## Table of mean nearest-neighbour distance and product of resistivity and mean free path for crystals that contain carbon

The table lists the mean nearest-neighbour distance and product of resistivity and mean free path of 6 crystals that contain carbon, calculated with PBEsol in Quantum ESPRESSO.

| crystal | structure | mean nearest-neighbour distance (Å) | resistivity × mean free path (×10⁻¹⁶ Ω m²) |
|---|---|---|---|
| Ti2AlC | R3m | 2.283 | 18.3 |
| HfTaCN | P3m1 | 2.251 | 19.4 |
| ZrNb2C3 | P-3m1 | 2.247 | 11.2 |
| AlWAsC | P3m1 | 2.132 | 8.3 |
| NbVCN | R3m | 2.097 | 9.3 |
| V2CN | P-6m2 | 1.958 | 8.0 |

The largest mean nearest-neighbour distance is found for Ti2AlC and the smallest for V2CN, with 2.283 Å and 1.958 Å. In most cases, a crystal with a larger product of resistivity and mean free path also has a larger mean nearest-neighbour distance. HfTaCN has a larger product of resistivity and mean free path than Ti2AlC (19.4 ×10⁻¹⁶ Ω m² against 18.3 ×10⁻¹⁶ Ω m²). Its mean nearest-neighbour distance, at 2.251 Å, is nevertheless smaller than the 2.283 Å of Ti2AlC.